Band gap and volume per atom of crystals of space group P2_1/m that contain lead

The table lists the calculated band gap and volume per atom of 7 crystals of space group P2_1/m that contain lead, obtained with PBEsol in the unnamed plane-wave code. Unlike the other quantities, the mean atomic mass is taken from the formula rather than calculated.

| crystal | mean atomic mass (u) | band gap (eV) | volume per atom (Å³) |
|---|---|---|---|
| PbSeO3 | 67 | 2.816 | 15.643 |
| PbSO3 | 57 | 3.241 | 14.494 |
| Pb4TeSe2S | 143 | 0.256 | 28.920 |
| ZnPbO2 | 76 | 1.655 | 16.541 |
| PbTiO3 | 61 | 2.974 | 15.184 |
| ZrPb2 | 169 | 0.000 | 24.649 |
| SiSn2Pb | 118 | 0.000 | 32.161 |

The band gap averages 2.671 eV among the 4 crystals that contain oxygen and 0.085 eV among the rest. The mean atomic mass broadly runs against the band gap: crystals whose band gap is larger mostly have a lower mean atomic mass. The tendency does not hold for Pb4TeSe2S and SiSn2Pb: the band gap of Pb4TeSe2S is larger (0.256 eV against 0.000 eV), while its mean atomic mass is higher (143 u against 118 u).